**Calculated mean nearest-neighbour distance and transverse speed of sound of crystals of space group Cm that contain sulfur**

The following table contains 7 crystals of space group Cm that contain sulfur. For each, the mean nearest-neighbour distance and transverse speed of sound were computed with PET-OMAD-S in UPET.

```
crystal      mean nearest-neighbour distance (Å)  transverse speed of sound (km/s)
Zn3CdS4                                   2.3440                               2.5
Zn6Se5S                                   2.3896                               2.4
Mg4Zn2Te3S3                               2.4664                               2.1
ZnHg3Te2S2                                2.5250                               1.4
Cd4TeS3                                   2.5615                               1.7
Na2HgSnSe3S                               2.6094                               1.3
Mg4Te3S                                   2.6214                               1.8
```

Of the crystals in the table, Zn3CdS4 has the highest transverse speed of sound at 2.5 km/s, and Na2HgSnSe3S the lowest at 1.3 km/s. A higher transverse speed of sound mostly goes together with a smaller mean nearest-neighbour distance in this table. One departure from the trend concerns Mg4Te3S and ZnHg3Te2S2. With a transverse speed of sound of 1.8 km/s, Mg4Te3S lies above ZnHg3Te2S2 at 1.4 km/s, but its mean nearest-neighbour distance, 2.6214 Å, is larger than that of ZnHg3Te2S2, 2.5250 Å. The mean transverse speed of sound is 2.1 km/s for the 4 crystals that contain zinc and 1.6 km/s for all other crystals in the table.

Calculations of this kind do not establish whether all of these crystals can be synthesised, and some of them exist only on paper.